In this section we compare 21 crystals that contain oxygen. With PBE in Quantum ESPRESSO, we calculate their mean nearest-neighbour distance and density, which the table lists. The column for mean atomic mass needs no calculation, since the formula alone determines it.

| crystal | structure | mean nearest-neighbour distance (Å) | density (g/cm³) | mean atomic mass (u) |
|---|---|---|---|---|
| Al2O3 | R-3m | 1.689 | 1.37 | 20 |
| CaTi2O4 | Cmcm | 2.060 | 4.34 | 29 |
| YHO2 | Pmn2_1 | 1.483 | 4.30 | 30 |
| NaGaO2 | P6_3/mmc | 2.064 | 4.05 | 31 |
| ZrTiO4 | P2_1/c | 1.984 | 4.77 | 34 |
| ZrSi2PbO8 | Pmmm | 1.913 | 6.00 | 40 |
| YGaO3 | R3c | 2.021 | 5.86 | 41 |
| Ca3GeO | Pm-3m | 2.564 | 3.26 | 42 |
| ZrHfSiO6 | P3m1 | 1.998 | 7.20 | 44 |
| In2Ge2O7 | Fd-3m | 1.973 | 6.74 | 44 |
| KSrTiBiO6 | F-43m | 2.167 | 5.87 | 48 |
| TaNbO5 | Cmcm | 1.917 | 4.38 | 51 |
| KScHf2O6 | P4/mmm | 2.184 | 6.62 | 54 |
| NaBiO3 | R-3 | 2.182 | 6.13 | 56 |
| TaO2F | P4_2/mmc | 1.965 | 6.27 | 58 |
| La4CoPdO8 | C2/m | 2.147 | 6.66 | 61 |
| Hf3GeO8 | Cm | 1.948 | 7.40 | 61 |
| Sr2HfPbO6 | C2/m | 2.181 | 7.50 | 66 |
| SnO | rock salt | 2.557 | 6.69 | 67 |
| Ba7CaPb8O24 | Pm-3m | 2.342 | 7.77 | 76 |
| Cs2O | P6_3/mmc | 3.133 | 4.82 | 94 |

The highest density we find is that of Ba7CaPb8O24, 7.77 g/cm³, and the lowest density is that of Al2O3, 1.37 g/cm³. As a rule, the table shows a higher mean atomic mass for crystals whose density is higher.

ZrHfSiO6 does not follow this trend. Its density is higher than that of Cs2O (7.20 g/cm³ against 4.82 g/cm³), but its mean atomic mass is lower (44 u against 94 u). The volume per atom explains the result. It is 32.3 Å³ for Cs2O and 10.1 Å³ for ZrHfSiO6. Density is mean atomic mass divided by this volume, so the roomier structure of Cs2O makes it the less dense crystal despite its heavier atoms. For the density, we find a mean of 7.18 g/cm³ among the 4 crystals that contain hafnium and a mean of 5.25 g/cm³ among the others. The density is almost the same for ZrTiO4 (4.77 g/cm³) and Cs2O (4.82 g/cm³). Their mean atomic masses, 34 u and 94 u, are clearly different.

Because PBE usually overestimates volumes slightly, the densities here are likely slightly too low.